The table lists the Poisson's ratio, Debye temperature and formation energy of 8 crystals of three elements, calculated with LDA in GPAW.

| crystal | Poisson's ratio | elastic Debye temperature (K) | formation energy (eV/atom) |
|---|---|---|---|
| MgHg2Te3 (P3m1) | 0.36 | 147 | -0.3822 |
| Y3AgIr2 (P-3m1) | 0.34 | 256 | -0.6820 |
| NbCo2Rh (P4/mmm) | 0.27 | 550 | -0.3473 |
| HfTaC2 (P-3m1) | 0.24 | 521 | -0.3996 |
| BaLiAs (P-6m2) | 0.24 | 262 | -0.9840 |
| ScAlN2 (R-3m) | 0.22 | 975 | -1.8777 |
| LiAlS2 (R-3m) | 0.20 | 586 | -1.3905 |
| BaLiBi (P6_3/mmc) | 0.20 | 208 | -0.9082 |

The formation energy ranges from -1.8777 eV/atom for ScAlN2 to -0.3473 eV/atom for NbCo2Rh. As a rule, a higher formation energy goes with a higher Poisson's ratio in this table. One exception: BaLiBi has a higher formation energy than ScAlN2 (-0.9082 eV/atom against -1.8777 eV/atom), while its Poisson's ratio is lower (0.20 against 0.22).